Here we summarize r2SCAN+D4 calculations in VASP of the electron affinity, minimum direct gap and ionisation energy for 7 films with (10-10) faces. All calculations start from structures relaxed with r2SCAN.

```
crystal	crystal structure	film	electron affinity (eV)	minimum direct gap (eV)	ionisation energy (eV)
Al5GaN6(10-10)	P31m	14.1 Å	2.52	3.49	6.02
CdTe(10-10)	wurtzite	4.0 Å	3.42	2.14	5.56
SiC(10-10)	wurtzite	10.7 Å, H-capped	1.99	3.50	5.12
CsCdBr3(10-10)	P6_3/mmc	19.8 Å	2.42	3.66	6.08
BP(10-10)	wurtzite	13.8 Å	4.42	1.68	5.09
CdSe(10-10)	wurtzite	11.2 Å	4.40	1.56	5.96
HgS(10-10)	wurtzite	7.2 Å	4.83	0.91	5.74
```

In this table, CsCdBr3(10-10) has the largest minimum direct gap, at 3.66 eV, and HgS(10-10) the smallest, at 0.91 eV. On the whole, a larger electron affinity goes with a smaller minimum direct gap, but not in every case. Compare CsCdBr3(10-10) and SiC(10-10). The electron affinity is larger for CsCdBr3(10-10) (2.42 eV against 1.99 eV), but the minimum direct gap of CsCdBr3(10-10) is larger (3.66 eV against 3.50 eV), contrary to the trend.